For 9 crystals of space group P4mm, the densities of states near the Fermi level were calculated with PBEsol using GPAW. The results are collected in the following table. The mean atomic mass is obtained from the composition and does not depend on the calculations.

| crystal | DOS within 0.2 eV of the Fermi level (states/eV per atom) | mean atomic mass (u) |
|---|---|---|
| MnFe6CoPt2 | 0.95 | 83.91 |
| Fe3Cu5 | 0.68 | 60.66 |
| MnAl2Mo3 | 0.67 | 66.13 |
| NaLiFe2Bi2 | 0.36 | 93.26 |
| InAuSeO | 0.36 | 101.69 |
| ZnInCdNi | 0.34 | 87.83 |
| BaNb2PbO6 | 0.29 | 62.63 |
| NiPtSi2 | 0.25 | 77.49 |
| ReMoO6 | 0.16 | 47.27 |

No clear relation between the density of states near the Fermi level and the mean atomic mass can be seen in this table. No crystal in the table exceeds the density of states near the Fermi level of MnFe6CoPt2, which is 0.95 states/eV per atom, and none falls below that of ReMoO6, which is 0.16 states/eV per atom.